For 7 crystals of space group Pa-3 I computed the lattice parameter a, longitudinal speed of sound and Young's modulus with PBE+D3(BJ) in VASP. The table gives the results.

| crystal | a (Å) | longitudinal speed of sound (km/s) | Young's modulus (GPa) |
|---|---|---|---|
| TiS2 | 5.9348 | 6.742 | 102 |
| RuSe2 | 5.9388 | 5.912 | 247 |
| PtAs2 | 5.9920 | 5.061 | 226 |
| HfS2 | 6.2311 | 5.011 | 109 |
| ZrSe2 | 6.5819 | 4.616 | 73 |
| NiTe2 | 6.3244 | 4.105 | 98 |
| ZrTe2 | 7.0673 | 3.825 | 55 |

TiS2 has the highest longitudinal speed of sound in the table (6.742 km/s), and ZrTe2 has the lowest longitudinal speed of sound (3.825 km/s). Most crystals with a higher longitudinal speed of sound have a smaller lattice parameter a. ZrSe2 and NiTe2 go against this. ZrSe2 has the higher longitudinal speed of sound of the two (4.616 km/s against 4.105 km/s), but its lattice parameter a of 6.5819 Å is larger than the 6.3244 Å of NiTe2.